Calculated band gaps of crystals of space group R3

Using PBE in GPAW 26.7.0, band gaps were calculated for 11 crystals of space group R3, and the table gives the results. The crystal structures were relaxed beforehand with another method, PBEsol. Mean atomic masses are taken from the formula and are not results of the calculations.

```
crystal     band gap (eV)  mean atomic mass (u)
YScAl2O6              4.8                    28
Zn2SiSnO6             2.4                    37
HfZnGeSnO6            2.0                    53
Li7VO6                1.8                    14
Mg2Zn3CdO6            1.3                    38
Co4Sb3AsS4            0.5                    67
Ga2InSb3              0.0                   103
TiFe2BiO6             0.0                    46
Li2TaOsSe6            0.0                    86
TiCu2SnO6             0.0                    39
TiRu2BiO6             0.0                    55
```

A tendency is clear: where the mean atomic mass is higher, the band gap is mostly smaller. Against the trend, the band gap of Co4Sb3AsS4 (0.5 eV) is larger than that of TiFe2BiO6 (0.0 eV), even though the mean atomic mass of Co4Sb3AsS4 is higher, 67 u against 46 u. Taking the 3 crystals that contain titanium as one group, their mean band gap is 0.0 eV, against 1.6 eV for the rest.